The table below lists the basal-plane product of resistivity and mean free path, formation energy, c-axis Drude plasma energy and density of states near the Fermi level of 6 crystals that contain niobium, all calculated with r2SCAN in the unnamed plane-wave code.

\begin{tabular}{lrrrr}
\hline
crystal & basal-plane product of resistivity and mean free path (×10⁻¹⁶ Ω m²) & formation energy (eV/atom) & c-axis Drude plasma energy (eV) & DOS within 0.2 eV of the Fermi level (states/eV per atom) \\
\hline
TaNb2Mo3 (P4/mmm) & 6.78 & -0.1571 & 7.35 & 0.598 \\
TiNbCN (P4/mmm) & 7.26 & -1.2134 & 7.57 & 0.357 \\
NbVCN (R3m) & 7.89 & -0.8930 & 3.75 & 0.415 \\
NbCo2Rh (P4/mmm) & 10.45 & -0.1688 & 4.91 & 0.696 \\
TaNbSi2 (P-6m2) & 12.73 & 0.1353 & 5.77 & 0.808 \\
NbC (NiAs type) & 18.04 & -0.5875 & 7.39 & 0.415 \\
\hline
\end{tabular}

There is a rough trend that the formation energy is higher where the density of states near the Fermi level is higher. The trend breaks for NbCo2Rh and TaNb2Mo3. NbCo2Rh has a density of states near the Fermi level of 0.696 states/eV per atom and TaNb2Mo3 one of 0.598 states/eV per atom, yet the formation energy is −0.1688 eV/atom for NbCo2Rh and −0.1571 eV/atom for TaNb2Mo3, so lower for NbCo2Rh.